We calculate the band gaps of 15 crystals that contain sulfur with PBEsol, using Quantum ESPRESSO 7.5, and collect the results in the table below. The crystal structures used here are relaxed beforehand with PBE. We take the mean atomic mass from the formula, not from the calculations.

| crystal | structure | mean atomic mass (u) | band gap (eV) |
|---|---|---|---|
| WS3 | P6/mmm | 70.00 | 0.000 |
| ZnS | zinc blende | 48.72 | 1.873 |
| Zn2CdSeS2 | I-4m2 | 64.38 | 1.080 |
| MgCu3Se2S2 | P3m1 | 54.63 | 0.000 |
| GeS2 | Fdd2 | 45.58 | 2.162 |
| Cd2Hg2SeS3 | Amm2 | 100.14 | 0.000 |
| CdHgS2 | R3m | 94.28 | 0.000 |
| Sc2CdS4 | I-4 | 47.22 | 2.291 |
| Mg5Se2S3 | R3m | 37.56 | 2.533 |
| In2CS | R3m | 68.43 | 0.000 |
| Zn4HgS5 | R3m | 62.24 | 0.708 |
| Sn5Te4S | I4/mmm | 113.60 | 0.000 |
| Cd5SeS4 | R3m | 76.93 | 0.526 |
| HfWS4 | Pc | 81.76 | 0.000 |
| SiGeSnS6 | Cc | 45.75 | 1.575 |

The table shows a tendency for mean atomic mass to fall where band gap rises. One departure is seen for Cd5SeS4, whose band gap of 0.526 eV is larger than the 0.000 eV of MgCu3Se2S2, while its mean atomic mass of 76.93 u is higher than the 54.63 u of MgCu3Se2S2.